Set: 7 films with (311) faces. Quantities: mean nearest-neighbour distance and surface energy. Source: r2SCAN calculations in VASP.

```json
[
  {"crystal": "Al2Pd(311)", "crystal structure": "antifluorite", "film": "7.1 Å", "mean nearest-neighbour distance (Å)": 2.4848, "surface energy (J/m²)": 1.671},
  {"crystal": "Mg2Si(311)", "crystal structure": "antifluorite", "film": "17.2 Å", "mean nearest-neighbour distance (Å)": 2.6360, "surface energy (J/m²)": 1.326},
  {"crystal": "SrB6(311)", "crystal structure": "Pm-3m", "film": "5.0 Å", "mean nearest-neighbour distance (Å)": 1.8337, "surface energy (J/m²)": 2.346},
  {"crystal": "Mg(311)", "crystal structure": "fcc", "film": "5.4 Å", "mean nearest-neighbour distance (Å)": 3.0362, "surface energy (J/m²)": 0.812},
  {"crystal": "Ta(311)", "crystal structure": "bcc", "film": "6.4 Å", "mean nearest-neighbour distance (Å)": 2.6971, "surface energy (J/m²)": 2.931},
  {"crystal": "Cu3Pt(311)", "crystal structure": "Cu3Au type", "film": "6.6 Å", "mean nearest-neighbour distance (Å)": 2.5105, "surface energy (J/m²)": 1.923},
  {"crystal": "Pt(311)", "crystal structure": "fcc", "film": "3.5 Å", "mean nearest-neighbour distance (Å)": 2.6482, "surface energy (J/m²)": 1.973}
]
```

In this set, the mean nearest-neighbour distance does not follow the surface energy. The surface energy is highest for Ta(311) and lowest for Mg(311). The two values are 2.931 J/m² and 0.812 J/m².